### Crystals that contain tantalum: bulk modulus, Debye temperature, maximum zone-centre phonon frequency without LO shift and elastic constant C33

None of the numbers in this table were measured. They are the bulk modulus, Debye temperature, maximum zone-centre phonon frequency without LO shift and elastic constant C33 of 14 crystals that contain tantalum, computed with PET-OMat-S in UPET.

| crystal | bulk modulus (GPa) | elastic Debye temperature (K) | max. phonon at Γ, no LO shift (cm⁻¹) | C33 (GPa) |
|---|---|---|---|---|
| TaAl (P4/mmm) | 152.84 | 297.4 | 295.53 | 236.41 |
| Zr2TaC (P6_3/mmc) | 147.98 | 317.1 | 539.63 | 254.75 |
| HfTaC2 (P-4m2) | 187.32 | 324.1 | 709.40 | 249.16 |
| Ta2W4Mo (R-3m) | 260.61 | 325.6 | 227.42 | 382.78 |
| ZrTaSi2 (P4/mmm) | 134.65 | 337.8 | 404.54 | 332.73 |
| Ta3NbN2 (P3m1) | 244.80 | 341.7 | 559.14 | 398.77 |
| Ta2MnFe (P4/mmm) | 214.83 | 343.4 | 254.21 | 341.14 |
| TaAl10Cu (R-3) | 91.50 | 357.0 | 356.55 | 176.69 |
| Ta2CoNiSi2 (R3m) | 195.08 | 410.8 | 346.02 | 312.33 |
| ZrHfTaN3 (P3m1) | 269.35 | 461.7 | 530.90 | 363.46 |
| TaVN (P4/nmm) | 269.31 | 490.5 | 556.33 | 444.46 |
| TaNbO4 (I4_1md) | 236.40 | 532.2 | 714.77 | 331.29 |
| Ta4Nb3C7 (R-3m) | 301.72 | 569.3 | 644.20 | 479.80 |
| Ta4VN5 (P-6m2) | 331.36 | 600.8 | 614.19 | 754.70 |

The highest Debye temperature belongs to Ta4VN5 (600.8 K), while TaAl has the lowest (297.4 K). There is a general tendency in the table for a higher Debye temperature to go along with a higher bulk modulus. The tendency does not hold everywhere. Compared with HfTaC2, TaAl10Cu has a higher Debye temperature (357.0 K against 324.1 K) but a lower bulk modulus (91.50 GPa against 187.32 GPa). Although ZrTaSi2 and Ta3NbN2 share almost the same Debye temperature, 337.8 K and 341.7 K, the bulk modulus of ZrTaSi2 is 134.65 GPa and that of Ta3NbN2 is 244.80 GPa. On average, the Debye temperature is 481.1 K for the 3 crystals that contain niobium and 387.8 K for the remaining ones.